# Worked example: surface energy and mean nearest-neighbour distance of films with (0001) faces that contain nickel

Here we look at 8 films with (0001) faces that contain nickel. Their surface energy and mean nearest-neighbour distance were calculated with MEAM, using LAMMPS 22 Jul 2025, and are collected in the table.

```
crystal         crystal structure    film  surface energy (J/m²)  mean nearest-neighbour distance (Å)
Fe4CoNi2(0001)               R-3m  17.2 Å                   2.38                                 2.42
Fe2Ni(0001)             CdI2 type   9.7 Å                   2.29                                 2.40
TiNi3(0001)              P6_3/mmc  18.5 Å                   2.10                                 2.51
MnFe2Ni9(0001)              P-3m1  18.2 Å                   1.82                                 2.49
CoNi3(0001)              P6_3/mmc   6.0 Å                   1.61                                 2.46
Ni(0001)                      hcp   8.2 Å                   1.60                                 2.49
CoNi2(0001)             CdI2 type  12.0 Å                   1.58                                 2.46
Al3Ni2(0001)                P-3m1  19.7 Å                   1.17                                 2.45
```

Knowing the surface energy of a crystal here tells us little about its mean nearest-neighbour distance. The mean nearest-neighbour distance ranges from 2.40 Å for Fe2Ni(0001) up to 2.51 Å for TiNi3(0001).